This entry records band gap, electron affinity, ionisation energy and surface energy of 16 films with (100) faces that contain chlorine. The values were calculated with PBEsol, using GPAW.

```
crystal	crystal structure	film	band gap (eV)	electron affinity (eV)	ionisation energy (eV)	surface energy (J/m²)
BaHCl(100)	P4/nmm	8.7 Å	3.500	1.3	4.8	0.472
Ag5Br2Cl3(100)	Immm	3.9 Å	2.260	4.0	6.3	0.156
Ga2AsCl(100)	Pmn2_1	6.0 Å	0.684	4.7	5.4	0.348
Mg3H2Cl4(100)	I4/mmm	14.6 Å	3.953	3.4	7.3	0.166
PbCl2(100)	Pnma	11.3 Å	2.846	3.0	5.8	0.391
K3Na2Cl5(100)	Immm	8.3 Å	4.306	1.6	5.9	0.288
ZnCl2(100)	Pna2_1	12.8 Å	3.188	3.9	7.1	0.301
Na5Br2Cl3(100)	C2/m	4.5 Å	4.667	1.9	6.5	0.194
Na2MgCl4(100)	Pbam	10.3 Å	3.944	2.8	6.8	0.342
RbGeCl3(100)	P2_1/m	10.9 Å	3.701	2.2	5.9	0.115
PbClF(100)	P4/nmm	10.2 Å	3.395	3.0	6.4	0.336
Li3ICl2(100)	I4/mmm	3.9 Å	3.515	1.9	5.4	0.147
Cs5Br4Cl(100)	I4/m	16.9 Å	4.081	1.4	5.5	0.130
AgBiSCl2(100)	Cmcm	8.0 Å	1.575	4.3	5.9	0.271
YClO(100)	P4/nmm	7.7 Å	4.612	2.0	6.6	0.780
K5Br2Cl3(100)	Immm	4.5 Å	4.433	1.5	5.9	0.229
```

A tendency showed between band gap and electron affinity: as one rose, the other mostly fell. Against this tendency, YClO(100) had a larger band gap than BaHCl(100) (4.612 eV and 3.500 eV) but a larger electron affinity (2.0 eV and 1.3 eV). The electron affinity ranged from 1.3 eV for BaHCl(100) to 4.7 eV for Ga2AsCl(100).